For 11 crystals of three elements, the table reports the Young's modulus, longitudinal speed of sound and Poisson's ratio as calculated with MACE-MPA-0 in MACE 0.3.16.

| crystal | structure | Young's modulus (GPa) | longitudinal speed of sound (km/s) | Poisson's ratio |
|---|---|---|---|---|
| TaNbN2 | P3m1 | 120.77 | 5.375 | 0.41 |
| GaInBi2 | P3m1 | 31.20 | 2.665 | 0.35 |
| PtIrSi | half-Heusler | 229.11 | 4.795 | 0.34 |
| Ti2Al3Co | P4mm | 141.19 | 6.807 | 0.32 |
| CoNi2Ru | P3m1 | 264.35 | 5.939 | 0.29 |
| In4CN3 | Pm-3m | 236.44 | 5.977 | 0.27 |
| Sn4S7O | R3m | 68.36 | 4.418 | 0.26 |
| W3Si4Ge2 | C2/m | 425.20 | 6.846 | 0.22 |
| MnCrB8 | C2/m | 503.55 | 11.561 | 0.22 |
| Sr3ZnO | Pm-3m | 55.26 | 3.878 | 0.20 |
| Sc3TlN | Pm-3m | 186.41 | 5.624 | 0.19 |

Of all entries, MnCrB8 has the highest Young's modulus (503.55 GPa) and GaInBi2 the lowest Young's modulus (31.20 GPa). As a rule, the longitudinal speed of sound is higher where the Young's modulus is higher, with some exceptions. Compared with Ti2Al3Co, PtIrSi has a higher Young's modulus (229.11 GPa against 141.19 GPa) and still a longitudinal speed of sound that is lower (4.795 km/s against 6.807 km/s).